The table lists the band gap and ionisation energy of 8 films with (0001) faces that contain oxygen. We calculate all values with WC in GPAW. The calculations use crystal structures that we relax beforehand with PBE.

| crystal | crystal structure | film | band gap (eV) | ionisation energy (eV) |
|---|---|---|---|---|
| Rh2O3(0001) | R-3c | 7.0 Å | 0.3 | 4.90 |
| GeO2(0001) | P3_221 | 9.6 Å | 3.4 | 8.15 |
| Tl6TeO6(0001) | R-3 | 11.2 Å | 1.7 | 4.29 |
| Si5S2O8(0001) | – | 9 Å, S at the surface | 2.8 | 7.12 |
| SiO2(0001) | – | 9 Å, O at the surface | 3.6 | 8.40 |
| AlGaO3(0001) | R-3 | 13.4 Å | 3.5 | 6.67 |
| Si5Se2O8(0001) | – | 9 Å, Se at the surface | 2.4 | 6.43 |
| SnO2(0001) | P3_221 | 10.6 Å | 1.7 | 7.51 |

As a rule, the table shows a higher ionisation energy for crystals whose band gap is larger. The trend breaks for AlGaO3(0001) and SnO2(0001). Although the band gap of AlGaO3(0001) is larger (3.5 eV, compared with 1.7 eV for SnO2(0001)), the ionisation energy of AlGaO3(0001) is lower (6.67 eV, compared with 7.51 eV). At 3.6 eV, the band gap of SiO2(0001) is the largest band gap in the table. The smallest band gap belongs to Rh2O3(0001), with 0.3 eV.